# Crystals that contain germanium and their calculated minimum optical phonon frequency and Young's modulus

For 16 crystals that contain germanium, we calculated the minimum optical phonon frequency and Young's modulus with PET-OMat-S, using UPET 0.3.1, and collect the results in the following table.

| crystal | min. optical phonon at Γ (cm⁻¹) | Young's modulus (GPa) |
|---|---|---|
| HfGe2Sn (R3m) | 21.38 | 25.1 |
| Ge4SnTe4S (R3m) | 31.27 | 44.0 |
| Si3Ge4Sn2C (Cm) | 48.87 | 95.1 |
| Si4Ge5Pb (Cm) | 38.86 | 96.6 |
| ZrNiGe2 (Pmn2_1) | 66.95 | 100.5 |
| Co2NiGe6 (P-3m1) | 63.95 | 101.4 |
| Si5Ge6Sn (Pmm2) | 53.19 | 114.1 |
| Pt2SiGe (Pm) | 59.26 | 123.7 |
| LaMnCoGe2 (I-4m2) | 102.08 | 126.9 |
| Si7Ge4C3 (R3m) | 49.77 | 131.7 |
| PdPt3Si2Ge2 (Pm) | 35.13 | 138.2 |
| CrAl2FeGe2 (P-4m2) | 122.48 | 150.1 |
| Al3Co4Ge (Pmmm) | 116.91 | 178.2 |
| Co3SiGe (Cmcm) | 86.86 | 198.5 |
| TaV2Ge6 (C222) | 101.62 | 220.3 |
| Mo2SiGe3 (Pm) | 103.25 | 237.3 |

Looking down the table, one sees that the Young's modulus mostly follows the minimum optical phonon frequency: crystals with a higher minimum optical phonon frequency usually have a higher Young's modulus. A comparison of ZrNiGe2 with PdPt3Si2Ge2 runs against this tendency: ZrNiGe2 has a higher minimum optical phonon frequency (66.95 cm⁻¹ against 35.13 cm⁻¹), and yet its Young's modulus, 100.5 GPa, is lower than the 138.2 GPa of PdPt3Si2Ge2. The minimum optical phonon frequency hardly distinguishes LaMnCoGe2 (102.08 cm⁻¹) from TaV2Ge6 (101.62 cm⁻¹), but the Young's modulus does: 126.9 GPa against 220.3 GPa. It should be kept in mind that such calculations cannot tell whether every one of these crystals can actually be made. Some are known only on paper.